**On the density and volume per atom of elemental crystals**

Here I collect 9 elemental crystals together with their density and volume per atom. All values come from my own LDA calculations in the unnamed plane-wave code.

| crystal | structure | density (g/cm³) | volume per atom (Å³) |
|---|---|---|---|
| Ni | hcp | 9.688 | 10.1 |
| Cd | fcc | 9.347 | 20.0 |
| Nb | hcp | 8.746 | 17.6 |
| Sn | bcc | 7.719 | 25.5 |
| Si | hcp | 3.375 | 13.8 |
| Al | hcp | 2.809 | 15.9 |
| Rb | Cmcm | 1.738 | 81.6 |
| K | bcc | 1.009 | 64.4 |
| K | Pm-3n | 0.997 | 65.1 |

If I compare two crystals from the table, the one with the larger volume per atom more often than not has the lower density. I would point to Cd and Si as a case that goes against this. Although Cd has the larger volume per atom (20.0 Å³, compared with 13.8 Å³), its density (9.347 g/cm³) is higher than that of Si (3.375 g/cm³).

Density is mass over volume per atom, so Cd can be denser than Si with more room per atom only because its atoms are heavier, at 112 u against 28 u. Another exception I want to point out is Sn against Al: Sn has the larger volume per atom (25.5 Å³ versus 15.9 Å³), but its density of 7.719 g/cm³ is higher than the 2.809 g/cm³ of Al. For Sn the volume per atom is larger than for Al, yet the density is higher. I attribute this to the heavier atoms of Sn: 119 u on average, compared with 27 u. Of the crystals in the table, Rb has the largest volume per atom (81.6 Å³) and Ni the smallest (10.1 Å³).